For 19 crystals of space group R-3m, band gaps were calculated with PBE in GPAW 26.7.0 and are tabulated below. The geometries come from an earlier LDA relaxation. The mean atomic mass is not a calculated result but follows from the formula.

| crystal | band gap (eV) | mean atomic mass (u) |
|---|---|---|
| BaPb3 | 0.000 | 190 |
| SnPbTe2 | 0.203 | 145 |
| Zr2HfWI12 | 0.000 | 129 |
| AlIr | 0.000 | 110 |
| AgBiO2 | 0.786 | 87 |
| Ba2Pt3O8 | 0.160 | 76 |
| YTaC2 | 0.000 | 73 |
| Rb2Sn2O3 | 0.845 | 65 |
| TaVC2 | 0.000 | 64 |
| Ca2Pt3O8 | 1.071 | 61 |
| SiSn3S8 | 0.782 | 53 |
| RbKGe2O3 | 1.197 | 45 |
| GeC | 0.419 | 42 |
| RbScO2 | 3.378 | 41 |
| Na2BrCl | 4.565 | 40 |
| CoNiSi4 | 0.000 | 38 |
| MgZnO2 | 2.899 | 30 |
| KScO2 | 3.721 | 29 |
| NaScO2 | 4.124 | 25 |

The series NaScO2 4.124 eV, KScO2 3.721 eV, RbScO2 3.378 eV shows a band gap that falls at every step down the group. Where the band gap is larger, the mean atomic mass is usually lower. This does not hold for Rb2Sn2O3 and CoNiSi4. Although Rb2Sn2O3 has the larger band gap (0.845 eV against 0.000 eV), its mean atomic mass of 65 u is higher than the 38 u of CoNiSi4. Averaged over the 3 crystals that contain scandium, the band gap is 3.741 eV. For the rest it is 0.808 eV.

With PBE, calculated band gaps are usually smaller than measured.